# Defect formation energy and maximum shift of a host atom of point defects in crystals that contain cadmium

Using SevenNet 0.13.0 with SevenNet-l3i5, the defect formation energy and maximum shift of a host atom were calculated for 11 point defects in crystals that contain cadmium. The table shows the results.

```
crystal     crystal structure                                                                   defect  defect formation energy (eV)  max. shift of a host atom (Å)
Mg3CdF8                  Pmmm                               Mg vacancy (site 3 of 3), cell of 35 atoms                        11.803                           0.33
MgZn2CdO4                P3m1                                        Cd interstitial, cell of 33 atoms                         2.877                           1.06
Cd4Te3Se                  R3m      Te vacancy, −3% biaxial strain in the (111) plane, cell of 31 atoms                         1.169                           0.98
CdPt2Sn                 P-6m2                                        Sn interstitial, cell of 33 atoms                         0.106                           2.45
BeCd3Se2S2               P3m1                              Cd vacancy (next to 4 Se), cell of 31 atoms                         2.421                           0.34
BaSrCd4As4              P-3m1                        Ba-on-Cd antisite (site 1 of 2), cell of 30 atoms                        -0.541                           0.26
Zn2Cd2TeS3               Pmm2                      Cd vacancy (next to 2 S and 2 Te), cell of 31 atoms                         1.588                           0.51
CdAs2                  I4_122                                        Cd interstitial, cell of 25 atoms                         0.613                           0.56
Zn5CdS6                  P3m1                                        Li interstitial, cell of 37 atoms                        -0.571                           0.13
CdPbTe2                     –                               Te-on-Cd antisite, sheet, cell of 36 atoms                         1.108                           0.63
ZnCdO2                   Pmm2  O interstitial, +1% biaxial strain in the (100) plane, cell of 33 atoms                         1.242                           0.82
```

The Mg vacancy in Mg3CdF8 has the highest defect formation energy in the table, 11.803 eV, and the Li interstitial in Zn5CdS6 the lowest, -0.571 eV. The defect formation energy and the maximum shift of a host atom show no clear relation in this table. The defects are neutral, and their energies are for atoms exchanged with the pure elements.